# Calculated density of states near the Fermi level, density, Fermi velocity and mean nearest-neighbour distance, elemental crystals

The following table holds density of states near the Fermi level, density, Fermi velocity and mean nearest-neighbour distance of 17 elemental crystals, as computed with revTPSS in VASP.

```
crystal        DOS within 0.2 eV of the Fermi level (states/eV per atom)  density (g/cm³)  mean Fermi velocity (×10⁵ m/s)  mean nearest-neighbour distance (Å)
Ba (fcc)                                                            1.70              3.7                             2.5                                 4.45
Sr (P6_3/mmc)                                                       1.35              2.7                             2.6                                 4.23
Ca (P6_3/mmc)                                                       1.29              1.6                             3.1                                 3.89
Na (bcc)                                                            0.46              1.1                            10.6                                 3.60
Y (fcc)                                                             1.57              4.7                             3.5                                 3.55
Lu (fcc)                                                            1.45             10.4                             3.6                                 3.41
Sn (fcc)                                                            0.52              7.5                            15.4                                 3.33
Zr (fcc)                                                            1.44              6.7                             5.0                                 3.18
Te (Pm-3m)                                                          0.55              6.6                            16.2                                 3.17
Zr (P6/mmm)                                                         0.98              6.7                             3.3                                 2.97
Ta (fcc)                                                            1.19             16.4                             5.7                                 2.96
Ag (fcc)                                                            0.26             10.8                            14.2                                 2.87
Ag (P6_3/mmc)                                                       0.27             10.7                            13.7                                 2.86
W (fcc)                                                             1.26             19.0                             4.8                                 2.83
Pd (fcc)                                                            2.08             12.1                             3.0                                 2.74
Ir (bcc)                                                            2.41             21.9                             3.0                                 2.66
Co (fcc)                                                            1.08              9.3                             4.0                                 2.46
```

Ba has the largest mean nearest-neighbour distance in the table, at 4.45 Å, and Co the smallest, at 2.46 Å. The table shows the density mostly running against the mean nearest-neighbour distance: larger mean nearest-neighbour distance, lower density. Compare Ta with Co: the mean nearest-neighbour distance of Ta is larger (2.96 Å against 2.46 Å), and still its density is higher, at 16.4 g/cm³ against 9.3 g/cm³.